### Point defects in crystals that contain silicon, with calculated distance to the site's neighbours, maximum gap near the Fermi level and change in volume per atom

The table lists distance to the site's neighbours, maximum gap near the Fermi level and change in volume per atom for 11 point defects in crystals that contain silicon. All values were calculated with HSE06 in the unnamed plane-wave code.

| crystal | crystal structure | defect | mean distance to neighbours (Å) | max. gap near the Fermi level (eV) | change in volume (%) |
|---|---|---|---|---|---|
| WSi2 | P6_222 | 2.78% Sn | 2.6969 | 0.38 | 1.253 |
| Si | Cmcm | S-doped, cell of 60 atoms | 2.4475 | 0.48 | 0.055 |
| BaSi2 | Pnma | F-doped, cell of 24 atoms | 2.5745 | 0.58 | 0.437 |
| Ag2HgSiSe2S2 | C2 | Br-doped, cell of 32 atoms | 2.2956 | 0.94 | 3.507 |
| ZnCu2SiSe4 | Pmn2_1 | Ge-doped, cell of 32 atoms | 2.3809 | 1.46 | 0.741 |
| CdSiP2 | I-42d | 25% Zn | 2.4400 | 2.01 | -2.500 |
| Si3N4 | P6_3/m | 8.33% Nb | 1.9589 | 2.16 | 3.793 |
| ZnAg2SiS4 | Pc | O-doped, cell of 32 atoms | 2.3215 | 2.89 | -1.318 |
| SiN2 | Pa-3 | Ti-doped, cell of 48 atoms | 1.9994 | 3.31 | 1.945 |
| SiC2N4 | Pn-3m | Ge-doped, cell of 56 atoms | 1.6173 | 4.06 | -0.052 |
| Y2Si2O7 | P2_1/m | Ga-doped, cell of 44 atoms | 1.8089 | 5.12 | 1.720 |

- For maximum gap near the Fermi level, the top value is 5.12 eV, for Ga-doped Y2Si2O7. The bottom value is 0.38 eV, for WSi2 with 2.78% Sn.
- There is a tendency here. Crystals with a larger maximum gap near the Fermi level usually have a smaller distance to the site's neighbours.
- CdSiP2 with 25% Zn goes against this: its maximum gap near the Fermi level is larger than that of Br-doped Ag2HgSiSe2S2 (2.01 eV against 0.94 eV), yet its distance to the site's neighbours is larger (2.4400 Å against 2.2956 Å).